We look at the minimum direct gaps of 11 crystals that contain arsenic. The numbers are calculated, not measured. The method is MS2, and the program is VASP. Structure relaxation was done separately, with PBE. The mean atomic mass follows from the formula, not from the calculations.

| crystal | structure | minimum direct gap (eV) | mean atomic mass (u) |
|---|---|---|---|
| In2AsP | P2_1/m | 0.358 | 83.88 |
| CaCd2As2 | P-3m1 | 0.446 | 82.95 |
| Al2Ga3Sb2As3 | I-4m2 | 0.565 | 73.14 |
| V2MnCoAs2 | R3m | 0.585 | 60.93 |
| Ga2AsP | P2_1/m | 0.757 | 61.34 |
| AlInAsP | R3m | 1.038 | 61.92 |
| CsNaGeAs2 | Ima2 | 1.211 | 75.67 |
| Al3InAs4 | R3m | 1.261 | 61.93 |
| Ga7AsP6 | R3m | 1.611 | 53.49 |
| CaLiAs | P-62m | 1.627 | 40.65 |
| Al5As4P | R3m | 2.555 | 46.56 |

The minimum direct gap is largest for Al5As4P (2.555 eV). It is smallest for In2AsP (0.358 eV). A larger minimum direct gap usually means a lower mean atomic mass in this table. The link is a tendency, not an exact one. One exception is CsNaGeAs2 against V2MnCoAs2. CsNaGeAs2 has the larger minimum direct gap (1.211 eV against 0.585 eV). Yet its mean atomic mass is higher: 75.67 u against 60.93 u.